The following table gives calculated values for the volume per atom and density of 6 crystals of four elements. The calculations were carried out in UPET with PET-OMat-S+D3(BJ). We should point out that the mean atomic mass is simply obtained from the formula and was not calculated.

```
crystal	volume per atom (Å³)	mean atomic mass (u)	density (g/cm³)
Cs2Cd3As2Se (P6/mmm)	62.140	104	2.779
Al2InBSb4 (Pm)	27.306	83	5.067
Zn2CdSeS2 (P3m1)	22.345	64	4.784
YScIn2N4 (Pmm2)	12.765	52	6.822
Sc2AlIn3N6 (P2/m)	11.544	45	6.538
Y4AlGaN6 (R3)	15.185	45	4.888
```

In most cases, a crystal whose volume per atom is larger has a density that is lower. The trend does not hold for Al2InBSb4 and Zn2CdSeS2. Although the volume per atom of Al2InBSb4 is larger (27.306 Å³ compared with 22.345 Å³), its density of 5.067 g/cm³ is higher than the 4.784 g/cm³ of Zn2CdSeS2. Why is Al2InBSb4 denser than Zn2CdSeS2 when its volume per atom is larger? Its atoms are heavier on average (83 u against 64 u), and since density is the mean atomic mass divided by the volume per atom, this is enough to give Al2InBSb4 the higher density. The density ranges from 2.779 g/cm³ for Cs2Cd3As2Se to 6.822 g/cm³ for YScIn2N4.

These results do not settle whether each crystal can be made in practice. Some of the crystals considered here exist only on paper.